The table lists the effective hole mass, effective electron mass and density of 10 crystals that contain sulfur, calculated with r2SCAN in VASP. The mean atomic mass comes from the formula alone, not from the calculations.

\begin{tabular}{lrrrrr}
\hline
crystal & structure & hole mass (mₑ) & mean atomic mass (u) & electron mass (mₑ) & density (g/cm³) \\
\hline
Cd5Hg3Te6SeS & P1 & 0.11 & 128 & 0.042 & 6.38 \\
Ba3WS6 & Fm-3m & 0.82 & 79 & 0.409 & 4.51 \\
BaAg2GeSeS3 & Cm & 0.53 & 75 & 0.212 & 5.10 \\
In2Cu2TeS3 & C2 & 0.27 & 73 & 0.071 & 5.19 \\
Mg5HgTe3S3 & P3m1 & 0.55 & 67 & 0.227 & 3.90 \\
Zn4TeSeS2 & P3m1 & 0.33 & 67 & 0.168 & 4.91 \\
La3AgSiS7 & P6\_3 & 1.29 & 65 & 1.033 & 4.66 \\
TaVS5 & P2\_1/m & 1.50 & 56 & 2.081 & 3.40 \\
Li2SeS & P6\_3mc & 0.80 & 31 & 0.421 & 2.92 \\
MgS & rock salt & 0.53 & 28 & 0.352 & 2.67 \\
\hline
\end{tabular}

Highest value of effective hole mass: TaVS5, 1.50 mₑ. Lowest value: Cd5Hg3Te6SeS, 0.11 mₑ. Crystals with a larger effective hole mass mostly have a larger effective electron mass as well. An exception: Ba3WS6, with a larger effective hole mass than Li2SeS (0.82 mₑ against 0.80 mₑ), has an effective electron mass of 0.409 mₑ, which is smaller than the 0.421 mₑ of Li2SeS.